Computed mean nearest-neighbour distance, bulk modulus and Young's modulus of crystals of space group Cm

For 20 crystals of space group Cm we compute the mean nearest-neighbour distance, bulk modulus and Young's modulus with PET-MAD-S 1.6 in UPET 0.3.1. The table gives the values.

\begin{tabular}{lrrr}
\hline
crystal & mean nearest-neighbour distance (Å) & bulk modulus (GPa) & Young's modulus (GPa) \\
\hline
HfMo2N3 & 2.17 & 269.0 & 382 \\
Nb3W3C5 & 2.15 & 245.8 & 349 \\
Zr3Ti3C2N4 & 2.19 & 232.9 & 398 \\
Ta2Nb2AsP3 & 2.54 & 168.7 & 252 \\
TaNb3Sb2As2 & 2.66 & 141.3 & 194 \\
Ti3NbSi8 & 2.48 & 133.5 & 241 \\
AlGa2SbN2 & 2.07 & 107.6 & 149 \\
AlGa3Sb2N2 & 2.12 & 85.5 & 102 \\
Al6GaAs6N & 2.30 & 75.9 & 112 \\
Si3Ge4SnPbC & 2.29 & 71.8 & 95 \\
Si2Sn & 2.43 & 65.9 & 94 \\
Zn5Cd5Se8S2 & 2.48 & 55.5 & 57 \\
ZnGaAuSe3 & 2.43 & 52.9 & 53 \\
AlIn4Sb2As3 & 2.61 & 52.0 & 66 \\
Ge4TeSe2S5 & 2.48 & 51.6 & 62 \\
SiSnPb & 2.69 & 46.5 & 56 \\
Zn3Cd2PbSe6 & 2.53 & 42.9 & 46 \\
Mg2Hg3Te4S & 2.71 & 40.4 & 34 \\
Sr2Pb2Bi3Cl3 & 3.04 & 26.6 & 23 \\
K8Sb5P & 3.19 & 15.8 & 25 \\
\hline
\end{tabular}

Crystals with a higher Young's modulus mostly have a higher bulk modulus as well. A case that does not fit is the comparison of AlIn4Sb2As3 (Young's modulus 66 GPa, bulk modulus 52.0 GPa) with Zn5Cd5Se8S2 (Young's modulus 57 GPa, bulk modulus 55.5 GPa), where the higher Young's modulus is accompanied by a lower bulk modulus. Averaging over the 3 crystals that contain carbon, we obtain a bulk modulus of 183.5 GPa. The remaining crystals average 84.2 GPa.

These calculations do not show whether all of these crystals can be made, and some of them exist only on paper.